**Elastic constant C33 and volume per atom, crystals of space group R-3m**

The elastic constant C33 and volume per atom of 15 crystals of space group R-3m were calculated with MACE-MPA-0, using MACE 0.3.16, and are given in the table.

```
crystal     C33 (GPa)  volume per atom (Å³)
Hg2AsBr            52                26.853
Al2Tl2CoAu         65                21.470
ZnPb3Te4           65                32.244
CdPbSe2            73                26.654
Ga2HgPb2O6         76                17.655
Li4AlCu2Ag         91                14.272
Ni3IrSi8          254                14.011
Zr2Co3Ni          259                13.865
ZnSiN2            325                 8.909
V4MoN5            340                 8.907
Ni4Pd             355                11.981
FeCo2Ni4          372                11.119
Ta4CoRuMo2        412                15.947
Ta8C5             418                12.995
TaNbB2            482                12.203
```

Volume per atom is largest for ZnPb3Te4 (32.244 Å³) and smallest for V4MoN5 (8.907 Å³). A higher elastic constant C33 generally goes with a smaller volume per atom here, though not in every case. One exception: the elastic constant C33 of Ta4CoRuMo2 is higher than that of ZnSiN2, 412 GPa against 325 GPa, yet its volume per atom, 15.947 Å³, is larger than 8.909 Å³.